Here we summarize PBE+D3(BJ) calculations in the unnamed plane-wave code of the minimum direct gap and mean nearest-neighbour distance for 8 sheets that contain sulfur.

| crystal | form | minimum direct gap (eV) | mean nearest-neighbour distance (Å) |
|---|---|---|---|
| Hg3AsSe3SI | 2 layers | 1.250 | 2.52 |
| GaIn3Se3S | 3 layers | 0.905 | 2.54 |
| AlGa2In3Se3S3 | 2 layers | 1.180 | 2.49 |
| HfS2 | 3 layers | 1.912 | 2.54 |
| In4TeSeS2 | 3 layers | 0.876 | 2.60 |
| SiS2 | 3 layers | 3.219 | 2.14 |
| In2SeS | 4 layers | 0.889 | 2.60 |
| WS2 | parallel, S over W | 1.839 | 2.41 |

Crystals with a larger mean nearest-neighbour distance mostly have a smaller minimum direct gap, though the trend is not strict. Compare HfS2 and AlGa2In3Se3S3. The mean nearest-neighbour distance is larger for HfS2 (2.54 Å against 2.49 Å), but the minimum direct gap of HfS2 is larger (1.912 eV against 1.180 eV), contrary to the trend.